**Crystals of space group Pa-3: entropy at 298 K and bulk modulus**

16 crystals of space group Pa-3 with their entropy at 298 K and bulk modulus, calculated with PET-OMAD-S in UPET.

\begin{tabular}{lrr}
\hline
crystal & entropy at 298 K (J/(K·mol of atoms)) & bulk modulus (GPa) \\
\hline
MgTe2 & 40.9 & 41.2 \\
CuSe2 & 39.3 & 76.7 \\
CuS2 & 29.6 & 92.1 \\
PdSb2 & 38.4 & 94.9 \\
FeTe2 & 32.2 & 109.2 \\
PdAs2 & 30.9 & 119.1 \\
RhSe2 & 33.7 & 125.3 \\
OsTe2 & 34.3 & 132.5 \\
FeSe2 & 26.0 & 137.3 \\
PtAs2 & 30.9 & 142.6 \\
OsSe2 & 29.4 & 159.5 \\
FeS2 & 17.5 & 168.4 \\
PtP2 & 22.3 & 171.3 \\
RuS2 & 19.3 & 172.5 \\
GeO2 & 14.2 & 259.4 \\
SiO2 & 8.6 & 330.4 \\
\hline
\end{tabular}

Entropy at 298 K is highest for MgTe2 (40.9 J/(K·mol of atoms)) and lowest for SiO2 (8.6 J/(K·mol of atoms)). Entropy at 298 K tends to fall as bulk modulus rises in this table.

OsTe2 and CuS2 go against this. OsTe2 has the higher bulk modulus (132.5 GPa against 92.1 GPa) but a higher entropy at 298 K (34.3 J/(K·mol of atoms) against 29.6 J/(K·mol of atoms)). Mean entropy at 298 K: 35.8 J/(K·mol of atoms) for the 3 crystals that contain tellurium, 26.2 J/(K·mol of atoms) for the rest.